The surface energy and minimum direct gap in the following table were computed in CP2K 2026.2 with optB88-vdW, for 11 films that contain oxygen.

\begin{tabular}{lrrrr}
\hline
crystal & crystal structure & film & surface energy (J/m²) & minimum direct gap (eV) \\
\hline
Li2O(010) & Pnma & 4.6 Å & 0.972 & 2.244 \\
ZnWO4(001) & P2/c & 9.9 Å & 1.222 & 3.444 \\
CdO(110) & zinc blende & 10.9 Å & 0.942 & 0.449 \\
TiO2(100) & I4\_1/amd & 7.6 Å & 0.814 & 2.756 \\
LiNbO3(0001) & R-3 & 18.9 Å & 0.529 & 3.843 \\
GeO2(0001) & P3\_221 & 7.7 Å & 1.198 & 2.631 \\
ZrTiO4(010) & P2\_12\_12 & 12.8 Å & 1.417 & 2.686 \\
ZrO2(100) & P4\_2/nmc & 7.2 Å & 1.386 & 3.459 \\
HfSnO4(100) & Cmmm & 13.5 Å & 1.142 & 1.313 \\
Ta2O5(110) & Cmmm & 11.1 Å & 0.870 & 2.836 \\
LaCO(010) & C2/m & 5.9 Å & 1.099 & 2.911 \\
\hline
\end{tabular}

The lowest surface energy belongs to LiNbO3(0001), at 0.529 J/m². The highest belongs to ZrTiO4(010), at 1.417 J/m². In this table, the surface energy and the minimum direct gap are not related in any clear way.